**Crystals of space group C2/m and their band gap and effective electron mass**

We calculated the band gap and effective electron mass of 9 crystals of space group C2/m with LDA in VASP. The results are collected in the table below. All structures had first been relaxed with r2SCAN. The properties were then calculated with another method. Unlike the other columns, the mean atomic mass is fixed by the formula and needs no calculation.

```
crystal       band gap (eV)  mean atomic mass (u)  electron mass (mₑ)
Sr2Sb2S3O2             1.01                 60.77               0.351
Y4Hf2TiSnO14           2.94                 50.14               1.564
Si3SnO8                3.43                 27.58               0.391
ZrSi3O8                2.93                 25.29               1.186
InCu7O4                0.38                 51.97               0.179
Mg2ZnC3N6              2.84                 19.51               0.925
Na2CO3                 3.86                 17.66               0.620
ScInN2                 1.35                 46.95               0.443
Y4HfTi2SnO14           2.91                 44.21               1.544
```

In general, the mean atomic mass is lower where the band gap is larger, although there are exceptions. The tendency does not hold for Y4Hf2TiSnO14 and Mg2ZnC3N6. For Y4Hf2TiSnO14, the band gap is 2.94 eV and the mean atomic mass is 50.14 u. For Mg2ZnC3N6, they are 2.84 eV and 19.51 u. So Y4Hf2TiSnO14 has the larger band gap but the higher mean atomic mass. The largest band gap in the table belongs to Na2CO3 (3.86 eV), and the smallest to InCu7O4 (0.38 eV). The 3 crystals that contain tin have a mean band gap of 3.09 eV. The mean for the other crystals is 2.06 eV.